Band gap, formation energy, mean nearest-neighbour distance and density across crystals that contain yttrium

Below are the band gap, formation energy, mean nearest-neighbour distance and density of 15 crystals that contain yttrium, all computed with r2SCAN using VASP 6.6.1.

| crystal | structure | band gap (eV) | formation energy (eV/atom) | mean nearest-neighbour distance (Å) | density (g/cm³) |
|---|---|---|---|---|---|
| YTlTe2 | I4/mcm | 1.5 | −1.046 | 3.159 | 6.3 |
| K2YAuCl6 | Fm-3m | 2.6 | −1.896 | 2.848 | 3.2 |
| Y2Se3 | R-3c | 2.4 | −2.186 | 2.831 | 4.8 |
| YAl4Ni3 | Im-3m | 0.0 | −0.036 | 2.684 | 5.2 |
| YOF | half-Heusler | 6.3 | −4.215 | 2.331 | 5.3 |
| YIn3N4 | P2_1/m | 1.0 | −0.480 | 2.323 | 7.7 |
| Y2O3 | Pn-3m | 0.0 | −3.438 | 2.303 | 5.0 |
| Y3ScO6 | P3m1 | 4.1 | −3.829 | 2.219 | 5.2 |
| LiYSO | P3m1 | 2.6 | −2.560 | 2.169 | 3.4 |
| YScO3 | I4/mcm | 3.4 | −3.696 | 2.104 | 4.9 |
| Y2GaInO6 | R3 | 3.5 | −2.861 | 2.080 | 5.9 |
| YGaN2 | P-4m2 | 0.8 | −1.002 | 2.073 | 5.3 |
| YGaN2 | C2/m | 2.0 | −1.012 | 2.070 | 6.2 |
| LuYScAlO6 | R3 | 4.9 | −3.639 | 2.018 | 6.0 |
| Y3In2BN6 | P4mm | 0.0 | −0.700 | 1.987 | 6.2 |

YAl4Ni3 tops the table in formation energy with −0.036 eV/atom, while YOF is at the bottom with −4.215 eV/atom. In most cases, a crystal with a higher formation energy has a smaller band gap.

YGaN2 (C2/m) and Y2O3 are an exception. With −1.012 eV/atom against −3.438 eV/atom, YGaN2 (C2/m) has the higher formation energy, yet its band gap of 2.0 eV is larger than the 0.0 eV of Y2O3. The formation energy averages −3.463 eV/atom among the 7 crystals that contain oxygen and −1.045 eV/atom among the rest.